## Crystals that contain oxygen: volume per atom and density

For 19 crystals that contain oxygen we ran PBE calculations in GPAW 26.7.0. The table shows the resulting volume per atom and density. We list the mean atomic mass for reference. It is obtained from the formula alone.

```
crystal        structure  mean atomic mass (u)  volume per atom (Å³)  density (g/cm³)
NiPO4             P3_121                 25.61                 13.76            3.091
MgTi2O5             Pmmn                 25.00                 12.54            3.312
Cs2INO8            I-4m2                 44.56                 22.08            3.350
Al2SiO5              P-1                 20.26                  9.58            3.513
Mg2NbAlO6             R3                 26.45                 10.48            4.191
NaFeO2              C2/m                 27.71                 10.91            4.216
ScInGe2O7             C2                 37.91                 13.20            4.771
MgZn2SnO4          P-42m                 42.22                 13.96            5.021
Mg2ZnSnO4         P4/mmm                 37.09                 11.97            5.146
Zr3GeO8             Cmmm                 39.52                 12.16            5.398
ZrHfSi4Sn2O16      P-4m2                 36.48                 11.12            5.449
Ba2SrZrTi2O9        Cmmm                 46.22                 13.50            5.684
NaBiO3               R-3                 55.99                 15.04            6.181
BaSr2Sn3O9        P4/mmm                 54.18                 14.04            6.407
SrHfAl2O6         P4/mmm                 41.61                 10.31            6.704
BaSrRu2O6           Imm2                 52.31                 12.85            6.761
HfGe3O8             Immm                 43.70                 10.63            6.824
ZrSnPb2O6         P4/mmm                 72.03                 14.26            8.388
NbPb2BiO6         P4/mmm                 81.23                 15.51            8.696
```

- Among these crystals, Cs2INO8 has the largest volume per atom (22.08 Å³) and Al2SiO5 the smallest (9.58 Å³).
- On the whole, a higher mean atomic mass goes with a larger volume per atom in this table. Expect some exceptions.
- Compare HfGe3O8 with NiPO4: HfGe3O8 has a higher mean atomic mass (43.70 u versus 25.61 u), and still its volume per atom of 10.63 Å³ is smaller than the 13.76 Å³ of NiPO4.
- We see the same kind of exception with SrHfAl2O6 and MgTi2O5. With 41.61 u, SrHfAl2O6 has a higher mean atomic mass than MgTi2O5 at 25.00 u, but SrHfAl2O6 has a volume per atom of 10.31 Å³, which is smaller than the 12.54 Å³ found for MgTi2O5.
- The mean volume per atom is 10.12 Å³ for the 3 crystals that contain aluminium and 13.60 Å³ for all others.

Keep in mind that PBE usually overestimates volumes a little, so its densities are slightly too low.